**Crystals that contain selenium and their calculated Fermi velocity and density of states near the Fermi level**

For 9 crystals that contain selenium, the Fermi velocity and density of states near the Fermi level were calculated with r2SCAN, using VASP, and the results are collected in the table. Before these calculations, the crystal structures had been relaxed with PBE. The mean atomic mass in the table is not a calculated result but follows directly from the formula.

| crystal | mean atomic mass (u) | mean Fermi velocity (×10⁵ m/s) | DOS within 0.2 eV of the Fermi level (states/eV per atom) |
|---|---|---|---|
| CrSe (wurtzite) | 65.5 | 3.2 | 0.689 |
| InAuSe2 (P3m1) | 117.4 | 3.3 | 0.178 |
| GaAuSe2 (P3m1) | 106.2 | 3.8 | 0.211 |
| TaPbSe2 (P-6m2) | 136.5 | 5.4 | 0.403 |
| WSe3 (ReO3 type) | 105.2 | 5.7 | 0.689 |
| Hg2TeSe (P4/mmm) | 151.9 | 6.3 | 0.523 |
| HgSnTeSe (P4/mmm) | 131.5 | 6.9 | 0.354 |
| HgSbSe2 (R-3m) | 120.1 | 7.0 | 0.482 |
| CuSe (P4_2/mmc) | 71.3 | 7.2 | 0.359 |

No crystal here exceeds CuSe in Fermi velocity, which reaches 7.2 ×10⁵ m/s, and none falls below CrSe, which comes to 3.2 ×10⁵ m/s. Sorting by mean atomic mass does not put the Fermi velocity values into any recognisable order.